# The electron affinity and band gap of some films with (010) faces

This table covers 7 films with (010) faces. For each one it gives the electron affinity and band gap. We calculated these with HSE06@PBE, using GPAW 26.7.0. Before these calculations, the structures had been relaxed with a different method, r2SCAN.

```
crystal           crystal structure    film  electron affinity (eV)  band gap (eV)
Cd2HgTe2S(010)                 Imm2   4.5 Å                     3.9            1.9
Cd3SeS2(010)                   Imm2  12.6 Å                     4.3            2.1
Mg2Zn4Te3S3(010)                 Cm  12.4 Å                     3.4            2.6
NaNO2(010)                     Imm2  13.5 Å                     3.7            3.8
ZnWO4(010)                     P2/c  11.4 Å                     3.6            4.9
KClO3(010)                   P2_1/m  11.2 Å                     0.9            6.9
LiBO2(010)                   P2_1/c   4.4 Å                     1.7            7.1
```

Crystals with a larger electron affinity mostly have a smaller band gap. This is a trend, not a strict rule. An exception is Cd3SeS2(010). Its electron affinity is larger than that of Cd2HgTe2S(010), at 4.3 eV against 3.9 eV. Its band gap is larger, though, at 2.1 eV against 1.9 eV.

Of the crystals in the table, 3 contain sulfur. On average, their electron affinity is 3.9 eV. For the remaining ones it is 2.5 eV. The largest electron affinity belongs to Cd3SeS2(010), with 4.3 eV. The smallest electron affinity belongs to KClO3(010), with 0.9 eV.